# Sheets that contain tellurium: mean nearest-neighbour distance and band gap

Below are PBE results for 11 sheets that contain tellurium. The calculations were run in VASP 6.6.1 and give the mean nearest-neighbour distance and band gap of each crystal.

```
crystal,mean nearest-neighbour distance (Å),band gap (eV)
TaSnTe2Se2,2.71,0.0
HfSnTe2S2,2.68,0.0
Sc2Sb2Te2SeS3,2.70,1.4
NiTe,2.51,0.0
W2Mo2Te4SeS3,2.54,1.2
InSb3Te3S3,2.75,0.6
WMo2Te3S3,2.53,1.0
Ge2SnSb6Te6Se6,2.88,0.5
SnPb3TeSe2S,2.82,1.1
MnInBiTe4,2.94,0.0
VSbTe4,2.77,0.0
```

Band gap and mean nearest-neighbour distance show no clear relation in this table. Of the crystals listed, 6 contain sulfur. These have a mean band gap of 0.9 eV, compared with 0.1 eV for the remainder.